## Reading a table of crystals that contain boron: volume per atom, formation energy and density

The table below lists the volume per atom, formation energy and density of 9 crystals that contain boron, all calculated with SevenNet-l3i5+D3(BJ) in SevenNet 0.13.0.

```json
[
  {"crystal": "AlB6N7", "structure": "Fmm2", "volume per atom (Å³)": 9.8, "formation energy (eV/atom)": -1.175, "density (g/cm³)": 2.3},
  {"crystal": "AlBPN", "structure": "R3m", "volume per atom (Å³)": 11.1, "formation energy (eV/atom)": -0.788, "density (g/cm³)": 3.1},
  {"crystal": "BNO4", "structure": "I-4", "volume per atom (Å³)": 7.8, "formation energy (eV/atom)": -0.804, "density (g/cm³)": 3.1},
  {"crystal": "LiGeBO4", "structure": "I-4", "volume per atom (Å³)": 10.1, "formation energy (eV/atom)": -2.145, "density (g/cm³)": 3.6},
  {"crystal": "Al2GaB3N6", "structure": "Cm", "volume per atom (Å³)": 8.8, "formation energy (eV/atom)": -0.869, "density (g/cm³)": 3.8},
  {"crystal": "AlGaB2N4", "structure": "Amm2", "volume per atom (Å³)": 8.2, "formation energy (eV/atom)": -0.878, "density (g/cm³)": 4.4},
  {"crystal": "AlCu2BSe4", "structure": "I-4", "volume per atom (Å³)": 19.0, "formation energy (eV/atom)": -0.339, "density (g/cm³)": 5.3},
  {"crystal": "GaCu2BSe4", "structure": "I-4", "volume per atom (Å³)": 19.1, "formation energy (eV/atom)": -0.270, "density (g/cm³)": 5.7},
  {"crystal": "InCu2BSe4", "structure": "I-4", "volume per atom (Å³)": 20.5, "formation energy (eV/atom)": -0.233, "density (g/cm³)": 5.8}
]
```

The formation energy and the density broadly rise together: the crystals with a higher formation energy are, for the most part, those with a higher density. Compare AlBPN with AlGaB2N4. The formation energy of AlBPN is higher (-0.788 eV/atom against -0.878 eV/atom), while its density is lower (3.1 g/cm³ against 4.4 g/cm³). Going down the group, the density increases without a break: AlCu2BSe4 5.3 g/cm³, GaCu2BSe4 5.7 g/cm³, InCu2BSe4 5.8 g/cm³. At one end of the range of densities stands InCu2BSe4, with 5.8 g/cm³. At the other end is AlB6N7, with 2.3 g/cm³. Of the crystals listed, 3 contain copper. Their mean density is 5.6 g/cm³, against 3.4 g/cm³ for the others.